## Values of elastic constant C33 and band gap across crystals that contain lithium

We report the calculated elastic constant C33 and band gap of 10 crystals that contain lithium. All values come from PBE runs in the unnamed code.

\begin{tabular}{lrrr}
\hline
crystal & structure & C33 (GPa) & band gap (eV) \\
\hline
LiCdC12 & P6/mmm & 2.1 & 0.00 \\
CaLiY6 & P-6m2 & 60.2 & 0.00 \\
Li2MgSb & P4/mmm & 65.8 & 0.00 \\
LiY6In & P-6m2 & 67.1 & 0.00 \\
CaLiAs & P-62m & 107.3 & 1.26 \\
LiNbO3 & R-3 & 118.8 & 3.96 \\
NaLiSc2Te4 & P4/mmm & 122.9 & 0.00 \\
Sr3LiSbO6 & R-3c & 172.1 & 3.18 \\
Li2NbBiO6 & R-3 & 191.4 & 1.30 \\
LiGaO2 & R-3m & 203.9 & 3.77 \\
\hline
\end{tabular}

The mean band gap is 3.05 eV among the 4 crystals that contain oxygen and 0.21 eV among the others. Crystals with a higher elastic constant C33 tend to have a larger band gap as well. The trend does not hold for Li2NbBiO6 and LiNbO3. Although the elastic constant C33 of Li2NbBiO6 is higher (191.4 GPa versus 118.8 GPa), its band gap, 1.30 eV, is smaller than that of LiNbO3, 3.96 eV.